Calculated change in volume per atom, density of states near the Fermi level and distance to the site's neighbours of 12 point defects in crystals that contain titanium are collected in the table. All values were obtained with LDA in CP2K.

| crystal | crystal structure | defect | change in volume (%) | DOS within 0.4 eV of the Fermi level (states/eV per atom) | mean distance to neighbours (Å) |
|---|---|---|---|---|---|
| Ti2SbP | P6_3/mmc | 25% Cd | 0.389 | 0.569 | 2.93 |
| TiMoSeS3 | P3m1 | Sb-doped, cell of 24 atoms | 3.684 | 0.341 | 2.91 |
| ZrTiSe4 | P2/m | 6.25% Bi, −1.5% biaxial strain in the (100) plane | 1.580 | 0.409 | 2.94 |
| TiS2 | CdI2 type | 25% Sc, +3% biaxial strain in the (0001) plane | -0.130 | 0.234 | 2.50 |
| Ti2AlN | P6_3/mmc | 25% Zn | -0.269 | 0.434 | 2.85 |
| TiCrP | P-62m | 11.1% As | 1.294 | 0.596 | 2.33 |
| TiMoSi2 | Pmn2_1 | 25% Zr | 2.743 | 0.562 | 2.67 |
| Ti3NiSi4 | Pm | 25% Ge | 1.478 | 0.515 | 2.59 |
| ZrTi3Si3Ge | Pm | 8.33% Sb, +2.4% biaxial strain in the (001) plane | 1.042 | 0.474 | 2.74 |
| ZrTiN2 | Cmmm | 25% Sn | 4.051 | 0.312 | 2.19 |
| Ti2C | Fd-3m | 12.5% B | 0.971 | 0.544 | 2.13 |
| TiVSi4 | P2_1/m | 12.5% Zn | 0.458 | 0.350 | 2.68 |

Values of the distance to the site's neighbours lie between 2.13 Å, for Ti2C with 12.5% B, and 2.94 Å, for ZrTiSe4 with 6.25% Bi. Across these crystals, the distance to the site's neighbours does not follow the change in volume per atom in any clear way.